The work function and mean nearest-neighbour distance of 11 films with (010) faces are collected here. Each value is the result of a calculation with PBE in the unnamed code.

```
crystal           crystal structure                     film  work function (eV)  mean nearest-neighbour distance (Å)
FeCoB2(010)                  P2_1/m                    6.0 Å                5.04                               1.9243
AuPtSn8(010)                   C222                   17.6 Å                4.02                               2.8222
Cu5Pt(010)                     C2/m                   11.8 Å                4.49                               2.5594
AlNi2Pt2Ge3(010)                  –  11 Å, Al at the surface                4.31                               2.4350
VNiPt(010)                     Imm2                    9.1 Å                4.56                               2.5261
NiPtSiGe(010)                P2_1/m                    3.6 Å                4.52                               2.2931
ZrNb2(010)                     Fmmm                    9.9 Å                4.28                               2.8337
BaCaSb4(010)                      –   9 Å, Ba at the surface                2.82                               3.0417
CaEuSb4(010)                      –   9 Å, Eu at the surface                3.61                               3.0215
Si6Ge2SnC3(010)                  Cm                   10.8 Å                4.77                               2.0329
NiGe(010)                      Pnma                    7.0 Å                4.54                               2.3462
```

Crystals with a larger mean nearest-neighbour distance tend to have a smaller work function. Compare VNiPt(010) with NiPtSiGe(010). With 2.5261 Å against 2.2931 Å, VNiPt(010) has the larger mean nearest-neighbour distance. Its work function, however, is larger, at 4.56 eV against 4.52 eV. Among these crystals, FeCoB2(010) has the largest work function (5.04 eV) and BaCaSb4(010) the smallest work function (2.82 eV).